For 12 sheets that contain sulfur, I computed the electron affinity and ionisation energy with GPAW 26.7.0 at the HSE06@PBE level, and the results are collected in the following table. Before these calculations, I relaxed the crystal structures with PBE+D3(BJ).

```
crystal            form  electron affinity (eV)  ionisation energy (eV)
SiSn3S8        2 layers                    5.13                     7.1
Sn3Se4S2       2 layers                    5.09                     6.4
BiSbS3         3 layers                    5.01                     6.1
ZrHfSe2S2      2 layers                    4.93                     6.1
Hf4Se3S5       2 layers                    4.87                     6.4
InS            4 layers                    4.59                     6.3
Sb2TeSeS       3 layers                    4.55                     5.5
Sb4Te3S3   single layer                    4.35                     5.4
MoS2           5 layers                    4.02                     5.4
W2Se3S         2 layers                    3.61                     5.4
Mo3Se2S4   single layer                    3.55                     5.8
WSeS       single layer                    3.30                     5.5
```

- At 5.13 eV, the electron affinity of SiSn3S8 is the largest in the set. The smallest electron affinity belongs to WSeS, with 3.30 eV.
- As a tendency, the electron affinity and the ionisation energy rise together: the crystals whose electron affinity is larger are mostly those whose ionisation energy is higher.
- The tendency does not hold for Sb4Te3S3 and Mo3Se2S4. The electron affinity is 4.35 eV for Sb4Te3S3 and 3.55 eV for Mo3Se2S4, so it is larger for Sb4Te3S3, whereas the ionisation energy of Sb4Te3S3 (5.4 eV) is lower than that of Mo3Se2S4 (5.8 eV).